**Computed band gaps of crystals that contain gallium**

Here are 13 crystals that contain gallium with their band gaps. None of these numbers were measured. They come from vdW-DF-C09 calculations run in SIESTA. A separate method, PBEsol, was used earlier to relax the crystal structures. The mean atomic mass is simply worked out from the chemical formula, not from the calculations.

\begin{tabular}{lrr}
\hline
crystal & band gap (eV) & mean atomic mass (u) \\
\hline
YScGaN3 (Imm2) & 0.87 & 40.93 \\
Ga2PN (P3m1) & 0.00 & 46.11 \\
GaAs (wurtzite) & 0.37 & 72.32 \\
Ba3GaN3 (P6\_3/m) & 0.39 & 74.82 \\
Sc2Ga3Sb5 (Imm2) & 0.49 & 90.79 \\
GaIn2N3 (Cmcm) & 0.18 & 56.90 \\
YGaN2 (I-42d) & 2.35 & 46.66 \\
Ga3Co2Ir (P4/mmm) & 0.00 & 86.54 \\
Ti2Ga (P6\_3/mmc) & 0.00 & 55.15 \\
GaInSbN (P3m1) & 0.00 & 80.08 \\
GaCoAgAu (P4mm) & 0.00 & 108.37 \\
TaGaPb2N4 (P4mm) & 0.50 & 90.14 \\
Ga3Co (P4/mmm) & 0.00 & 67.03 \\
\hline
\end{tabular}

Knowing the band gap of a crystal in this table tells you little about its mean atomic mass.